# Comparison of films with (11-20) faces by mean nearest-neighbour distance and surface energy

Runs with SevenNet-l3i5 in SevenNet give the mean nearest-neighbour distance and surface energy of 12 films with (11-20) faces shown below.

| crystal | crystal structure | film | mean nearest-neighbour distance (Å) | surface energy (J/m²) |
|---|---|---|---|---|
| GaP(11-20) | wurtzite | 11.5 Å | 2.35 | 0.621 |
| AlP(11-20) | wurtzite | 7.8 Å | 2.35 | 0.830 |
| Li2HfF6(11-20) | P-31m | 10.1 Å | 1.94 | 0.845 |
| AlBAs2(11-20) | R3m | 7.4 Å | 2.16 | 0.417 |
| Sn2TeSe(11-20) | R-3m | 4.3 Å | 2.83 | 0.139 |
| RbScO2(11-20) | P6_3/mmc | 4.9 Å | 2.20 | 0.792 |
| FePd(11-20) | R-3m | 5.3 Å | 2.46 | 1.586 |
| AlCuO2(11-20) | P6_3/mmc | 5.7 Å | 1.82 | 1.149 |
| Al4AsP3(11-20) | R3m | 9.8 Å | 2.37 | 0.811 |
| In2PN(11-20) | R3m | 3.8 Å | 2.18 | 0.426 |
| Mg2PCl(11-20) | P3m1 | 7.9 Å | 2.46 | 0.525 |
| CdGeN2(11-20) | R3m | 10.0 Å | 1.93 | 0.462 |

Of all entries, AlCuO2(11-20) shows the smallest mean nearest-neighbour distance, 1.82 Å, and Sn2TeSe(11-20) the largest mean nearest-neighbour distance, 2.83 Å. Knowing the mean nearest-neighbour distance of a crystal here says little about its surface energy.